We calculated the band gaps of 7 crystals that contain aluminium with DSH, using VASP 6.6.1, and the results are listed below. The geometries come from an earlier relaxation with PBEsol. We list the mean atomic mass for reference. It is obtained from the formula alone.

```
crystal            mean atomic mass (u)  band gap (eV)
AlO (Immm)                        21.49           3.44
Al2GaN3 (Imm2)                    27.62           5.18
Na3Al2AgB2S8 (C2)                 31.81           4.49
Al2GaP3 (Imm2)                    36.10           2.36
NaAlAgBS4 (I-4)                   37.11           4.12
Al2GaAs3 (Imm2)                   58.08           2.16
Al2GaSb3 (Imm2)                   81.49           1.44
```

The band gap ranges from 1.44 eV for Al2GaSb3 up to 5.18 eV for Al2GaN3. Crystals with a higher mean atomic mass tend to have a smaller band gap, though not in every case.

Compare Na3Al2AgB2S8 with AlO: Na3Al2AgB2S8 has a higher mean atomic mass (31.81 u versus 21.49 u), and still its band gap of 4.49 eV is larger than the 3.44 eV of AlO. The series Al2GaN3 5.18 eV, Al2GaP3 2.36 eV, Al2GaAs3 2.16 eV, Al2GaSb3 1.44 eV shows a steady drop in band gap as one element moves down its group. Averaged over the 4 crystals that contain gallium, the band gap is 2.79 eV, compared with 4.02 eV for the rest.